**Table of Fermi velocity and density of states near the Fermi level for crystals of two elements**

I calculated the Fermi velocity and density of states near the Fermi level of 15 crystals of two elements with PBE in Quantum ESPRESSO 7.5, and the table below lists the results. The structures are not relaxed at this level. I took them from a PBEsol relaxation done beforehand.

```json
[
  {"crystal": "Ni3Ag", "structure": "Cmmm", "mean Fermi velocity (×10⁵ m/s)": 2.228, "DOS within 0.2 eV of the Fermi level (states/eV per atom)": 1.44},
  {"crystal": "VP", "structure": "NiAs type", "mean Fermi velocity (×10⁵ m/s)": 2.556, "DOS within 0.2 eV of the Fermi level (states/eV per atom)": 0.61},
  {"crystal": "FeSi", "structure": "P6_3/mmc", "mean Fermi velocity (×10⁵ m/s)": 2.906, "DOS within 0.2 eV of the Fermi level (states/eV per atom)": 0.99},
  {"crystal": "HfAu2", "structure": "I4/mmm", "mean Fermi velocity (×10⁵ m/s)": 3.049, "DOS within 0.2 eV of the Fermi level (states/eV per atom)": 0.48},
  {"crystal": "FeCo", "structure": "Cmmm", "mean Fermi velocity (×10⁵ m/s)": 3.791, "DOS within 0.2 eV of the Fermi level (states/eV per atom)": 0.83},
  {"crystal": "CuW", "structure": "P4/nmm", "mean Fermi velocity (×10⁵ m/s)": 3.999, "DOS within 0.2 eV of the Fermi level (states/eV per atom)": 0.53},
  {"crystal": "CoPt", "structure": "R-3m", "mean Fermi velocity (×10⁵ m/s)": 4.052, "DOS within 0.2 eV of the Fermi level (states/eV per atom)": 1.02},
  {"crystal": "CsRb", "structure": "P2_1/m", "mean Fermi velocity (×10⁵ m/s)": 4.664, "DOS within 0.2 eV of the Fermi level (states/eV per atom)": 1.02},
  {"crystal": "WP", "structure": "I4_1md", "mean Fermi velocity (×10⁵ m/s)": 4.816, "DOS within 0.2 eV of the Fermi level (states/eV per atom)": 0.53},
  {"crystal": "LaTl3", "structure": "Cu3Au type", "mean Fermi velocity (×10⁵ m/s)": 6.084, "DOS within 0.2 eV of the Fermi level (states/eV per atom)": 0.49},
  {"crystal": "ZnTe", "structure": "rock salt", "mean Fermi velocity (×10⁵ m/s)": 6.653, "DOS within 0.2 eV of the Fermi level (states/eV per atom)": 0.49},
  {"crystal": "WMo3", "structure": "R-3m", "mean Fermi velocity (×10⁵ m/s)": 7.644, "DOS within 0.2 eV of the Fermi level (states/eV per atom)": 0.57},
  {"crystal": "AlSb", "structure": "Cmcm", "mean Fermi velocity (×10⁵ m/s)": 8.467, "DOS within 0.2 eV of the Fermi level (states/eV per atom)": 0.32},
  {"crystal": "Mg3Pd", "structure": "Cu3Au type", "mean Fermi velocity (×10⁵ m/s)": 9.955, "DOS within 0.2 eV of the Fermi level (states/eV per atom)": 0.32},
  {"crystal": "BP", "structure": "NiAs type", "mean Fermi velocity (×10⁵ m/s)": 10.443, "DOS within 0.2 eV of the Fermi level (states/eV per atom)": 0.26}
]
```

- The Fermi velocity runs from 2.228 ×10⁵ m/s for Ni3Ag up to 10.443 ×10⁵ m/s for BP.
- The density of states near the Fermi level and the Fermi velocity tend to move in opposite directions in this table, although a few rows break the pattern.
- I note WMo3 as an exception. Against HfAu2, it has the higher density of states near the Fermi level (0.57 states/eV per atom against 0.48 states/eV per atom), while its Fermi velocity is higher (7.644 ×10⁵ m/s against 3.049 ×10⁵ m/s).
- There is one more case of this kind. Although the density of states near the Fermi level of CoPt (1.02 states/eV per atom) is higher than that of VP (0.61 states/eV per atom), the Fermi velocity of CoPt is higher, 4.052 ×10⁵ m/s compared with 2.556 ×10⁵ m/s for VP.